Listed below are the maximum gap near the Fermi level and defect formation energy of 8 phosphorus interstitials, as calculated with PBEsol in GPAW 26.7.0.

| crystal | crystal structure | defect | max. gap near the Fermi level (eV) | defect formation energy (eV) |
|---|---|---|---|---|
| SrLa2P2Cl2 | Cc | P interstitial, cell of 29 atoms | 0.50 | 1.32 |
| InP | zinc blende | P interstitial, cell of 33 atoms | 0.55 | 3.60 |
| BaLi4P2 | I4_1/amd | P interstitial, cell of 29 atoms | 0.50 | 0.47 |
| NaPdPSe4 | I4/mcm | P interstitial, cell of 29 atoms | 0.49 | 0.96 |
| Al3InAs3P | Pm | P interstitial, cell of 33 atoms | 0.63 | 2.28 |
| Al3GaP4 | P-43m | P interstitial, cell of 33 atoms | 0.34 | 3.17 |
| Al3InP4 | P-43m | P interstitial, cell of 33 atoms | 1.04 | 3.21 |
| B2AsP | P-4m2 | P interstitial, cell of 33 atoms | 0.43 | 6.01 |

Looking at the maximum gap near the Fermi level column, the values range from 0.34 eV for the P interstitial in Al3GaP4 up to 1.04 eV for the P interstitial in Al3InP4. In this table, the defect formation energy and the maximum gap near the Fermi level show no clear relation. Each defect is neutral, and its energy assumes that atoms are exchanged with the pure elements.